## Calculated change in volume per atom and distance to the site's neighbours of point defects in crystals that contain lead

For 17 point defects in crystals that contain lead, I ran PBE calculations in Quantum ESPRESSO and collected the change in volume per atom and distance to the site's neighbours in the table below.

| crystal | crystal structure | defect | change in volume (%) | mean distance to neighbours (Å) |
|---|---|---|---|---|
| Pb8Te7Se | C2/m | 6.25% Sb | -0.590 | 3.15 |
| PbO2 | P4_2/mnm | N-doped, cell of 24 atoms | 1.136 | 2.26 |
| Ba2PbO4 | I4/mmm | 25% F | 8.774 | 2.50 |
| MgPbSeS | Cm | 11.1% Cl, −1.6% biaxial strain in the (11-20) plane | 0.481 | 2.97 |
| SnPb3S4 | P4/mmm | 6.25% I | 2.797 | 3.23 |
| PbTe | rock salt | In-doped, cell of 32 atoms | -0.648 | 3.23 |
| CsPbI3 | I4/mcm | 8.33% S | -4.549 | 2.64 |
| GePb | zinc blende | C-doped, cell of 32 atoms | -3.125 | 2.41 |
| Sn4PbSe5 | I4/mmm | 20% As | -2.613 | 2.98 |
| SiPbC2 | P3m1 | 6.25% N | 0.038 | 1.75 |
| La6SnPb | P4/mmm | 16.7% Ca | -0.009 | 3.59 |
| Sr3PbO | Pm-3m | Cl-doped, cell of 35 atoms | 4.173 | 2.87 |
| Ge2SnPb | P-4m2 | 25% P | 0.184 | 2.71 |
| SnPb4S5 | R-3m | 20% Br | 5.682 | 3.31 |
| PbSe | rock salt | 12.5% Bi | -0.243 | 3.05 |
| SnPb6S7 | R-3m | 14.3% P | -1.516 | 2.90 |
| Nb3Pb | Pm-3n | 25% In | -0.647 | 2.97 |

For this set, knowing the distance to the site's neighbours tells you little about the change in volume per atom.